**The effective electron mass and band gap of single layers**

Using GPAW 26.7.0 and LDA, I worked out the effective electron mass and band gap of 9 single layers. The results are gathered in the table. The structures themselves come from an earlier relaxation with rev-vdW-DF2.

```
crystal     electron mass (mₑ)  band gap (eV)
Pb4Te2SeS                  3.2           0.42
Mo2SeS3                    0.5           1.65
BAs                        0.2           0.78
MoS2                       0.5           1.73
GeSiO3                     1.3           4.22
BiIO                       0.2           1.42
MoTeSe                     0.6           1.30
ScGe2SbSe5                 0.9           0.73
PbBr2                      0.3           2.63
```

If I separate the 3 crystals that contain sulfur from the others, their mean effective electron mass comes to 1.4 mₑ, compared with 0.6 mₑ. Here the effective electron mass and the band gap appear to go their own ways.